This entry records electron affinity, band gap and ionisation energy of 9 films that contain germanium. The values were calculated with PBEsol, using Quantum ESPRESSO 7.5.

```
crystal	crystal structure	film	electron affinity (eV)	band gap (eV)	ionisation energy (eV)
GeO2(100)	rutile	4.4 Å	5.943	2.66	8.6
Ge3S2O4(101)	–	7 Å, S at the surface	5.204	1.05	6.3
SiGeO4(100)	Cmmm	12.1 Å	5.200	2.86	8.1
Si2GeC(010)	Cm	3.4 Å	4.090	0.83	4.9
Si2Ge2H(010)	–	13 Å, H-capped, H at the surface	3.949	0.40	4.3
SiGe3(010)	Imm2	19.6 Å, H-capped	3.933	0.21	4.1
SiGe(001)	Pmma	11.1 Å, H-capped	3.720	1.02	4.7
Si3GeSn2(100)	I-4m2	8.3 Å, H-capped	3.648	0.83	4.5
Si3Ge(100)	Fmm2	7.8 Å, H-capped	3.577	1.21	4.8
```

Where the band gap was larger, the ionisation energy was mostly higher too. SiGe(001) and Si2GeC(010) did not fit the tendency. SiGe(001) had the larger band gap, 1.02 eV against 0.83 eV, and still the lower ionisation energy, 4.7 eV against 4.9 eV.

The largest band gap was found for SiGeO4(100), at 2.86 eV. The smallest band gap was that of SiGe3(010), at 0.21 eV. The 3 crystals that contain oxygen had a mean band gap of 2.19 eV, the others one of 0.75 eV.